For 10 crystals of space group Cm that contain phosphorus, I calculated the Young's modulus, Poisson's ratio and volume per atom with PBE in VASP. The results are in the table below.

| crystal | Young's modulus (GPa) | Poisson's ratio | volume per atom (Å³) |
|---|---|---|---|
| In3SbAsP | 63 | 0.28 | 30.75 |
| AlIn2As2P | 81 | 0.27 | 26.33 |
| Al4Sb2AsP | 88 | 0.26 | 25.89 |
| Ga3SbAsP | 95 | 0.23 | 24.77 |
| Al4SbAs2P | 95 | 0.26 | 24.37 |
| AlGa3SbAs2P | 95 | 0.24 | 24.45 |
| Al2InAsP2 | 99 | 0.26 | 23.44 |
| AlGaInP3 | 106 | 0.26 | 22.54 |
| AlGa2P2N | 147 | 0.25 | 17.29 |
| Al6AsPN4 | 191 | 0.26 | 13.56 |

At 191 GPa, the Young's modulus of Al6AsPN4 is the highest in the table. That of In3SbAsP, at 63 GPa, is the lowest. The Young's modulus and the volume per atom tend to move in opposite directions: crystals with a higher Young's modulus mostly show a smaller volume per atom. Averaged over the 5 crystals that contain antimony, the Young's modulus is 87 GPa. For the remaining crystals it is 125 GPa.

PBE usually gives volumes slightly larger than measured, and so densities that are slightly too low.